This table lists the density and mean nearest-neighbour distance of 11 crystals of space group Pm, calculated with r2SCAN in GPAW. The mean atomic mass is taken from the formula rather than from the calculations.

```
crystal      density (g/cm³)  mean atomic mass (u)  mean nearest-neighbour distance (Å)
In3Ag3Bi2                9.1                135.75                               2.9102
PdPt3Ge4                12.5                122.77                               2.4850
AlW2Mo3                 12.1                113.75                               2.6976
Ga2In2Sb3As              5.6                101.16                               2.6065
In4AsP3                  5.0                 78.39                               2.5628
Ga2InBAs4                5.4                 70.60                               2.3006
Hf2WMoO10                7.3                 56.91                               1.8721
Si3Ge5                   4.3                 55.93                               2.4044
Ga2PN                    4.9                 46.11                               2.0944
AlIn2BN4                 5.9                 40.43                               1.7985
TaNbV2O10                4.2                 38.27                               1.7689
```

- The largest mean nearest-neighbour distance in the table belongs to In3Ag3Bi2, at 2.9102 Å, and the smallest mean nearest-neighbour distance belongs to TaNbV2O10, at 1.7689 Å.
- The mean atomic mass and the mean nearest-neighbour distance mostly move together, so a higher mean atomic mass usually means a larger mean nearest-neighbour distance.
- Not every pair fits. The mean atomic mass of PdPt3Ge4 is higher than that of Ga2In2Sb3As (122.77 u against 101.16 u), and still the mean nearest-neighbour distance of PdPt3Ge4 is smaller (2.4850 Å against 2.6065 Å).